Calculated degree of spin polarisation near the Fermi level and density of states near the Fermi level of crystals that contain manganese

Calculations with PBEsol in Quantum ESPRESSO 7.5 provided the degree of spin polarisation near the Fermi level and density of states near the Fermi level of 8 crystals that contain manganese, which are presented in the following table.

| crystal | structure | degree of spin polarisation (%) | DOS within 0.2 eV of the Fermi level (states/eV per atom) |
|---|---|---|---|
| Li2MnCoO4 | I-4m2 | 8 | 0.2 |
| Cs2MnTlF6 | Fm-3m | 100 | 0.3 |
| MnGa | P4/mmm | 27 | 0.5 |
| KMnSe2 | R3m | 98 | 0.5 |
| MnFeNi5Pt | Pmmm | 36 | 0.7 |
| Mn3InC | Pm-3m | 35 | 0.9 |
| HfMn | CsCl type | 70 | 1.2 |
| MnNi2Pd | R3m | 9 | 1.7 |

No consistent tendency in the degree of spin polarisation near the Fermi level can be read from the density of states near the Fermi level for this set of crystals. Cs2MnTlF6 shows the highest degree of spin polarisation near the Fermi level in the set, 100 %, while the lowest degree of spin polarisation near the Fermi level, 8 %, is found for Li2MnCoO4.